The table holds 7 crystals of space group R3m. It lists their effective hole mass and minimum direct gap. CP2K was used to compute these with LDA. The crystal structures were relaxed beforehand with r2SCAN. Unlike the other values, the mean atomic mass is not computed. It comes from the formula alone.

```
crystal     hole mass (mₑ)  mean atomic mass (u)  minimum direct gap (eV)
Si7Ge3                0.18                    41                     1.13
Zn2Cd2HgS5            0.22                    72                     0.41
CdPb4Te4S             0.22                   148                     0.60
Al7Sb3As4             0.25                    61                     0.47
ZrTiPb2O6             0.62                    65                     2.68
Na3SbSeS3             0.87                    46                     1.57
Al5B2N7               0.93                    18                     3.81
```

The largest minimum direct gap belongs to Al5B2N7, with 3.81 eV. The smallest belongs to Zn2Cd2HgS5, with 0.41 eV. The minimum direct gap mostly grows with the effective hole mass. A few crystals may break this pattern. Compare Al7Sb3As4 with Si7Ge3. The effective hole mass is larger for Al7Sb3As4, at 0.25 mₑ against 0.18 mₑ. The minimum direct gap of Al7Sb3As4, 0.47 eV, is nevertheless smaller than that of Si7Ge3, 1.13 eV. 3 crystals contain sulfur. Their mean minimum direct gap is 0.86 eV. The mean for the others is 2.02 eV.